Each row gives surface energy, minimum direct gap and ionisation energy for one of 11 films with (10-11) faces. The values come from PBE calculations in VASP.

```
crystal,crystal structure,film,surface energy (J/m²),minimum direct gap (eV),ionisation energy (eV)
NaNbO3(10-11),R-3,8.9 Å,0.6,4.0,6.413
BaCd2As2(10-11),P-3m1,10.6 Å,0.3,0.6,3.719
In2S3(10-11),R-3c,5.5 Å,0.3,1.5,6.103
LiNbO3(10-11),R-3,4.3 Å,0.7,3.3,7.095
NaSbO3(10-11),R-3,18.0 Å,0.9,1.8,6.298
Ga2O3(10-11),R-3c,6.3 Å,0.6,2.4,7.604
BaCd2Sb2(10-11),P-3m1,11.2 Å,0.3,0.7,3.768
ZnSnO3(10-11),R-3,8.8 Å,1.5,1.2,6.822
Al2O3(10-11),R-3c,6.0 Å,1.1,4.8,8.078
Li2HfN2(10-11),P-3m1,5.0 Å,1.3,1.6,2.709
Sb(10-11),R-3m,3.6 Å,0.2,0.3,4.875
```

The largest minimum direct gap is found for Al2O3(10-11), with 4.8 eV. The smallest is found for Sb(10-11), with 0.3 eV. In most cases, the crystal with the larger minimum direct gap also has the higher ionisation energy. Li2HfN2(10-11) and Sb(10-11) go against this tendency. Li2HfN2(10-11) has the larger minimum direct gap of the two (1.6 eV against 0.3 eV). Yet its ionisation energy is lower: 2.709 eV against 4.875 eV. Of the crystals listed, 6 contain oxygen. Their mean minimum direct gap is 2.9 eV, against 0.9 eV for the others.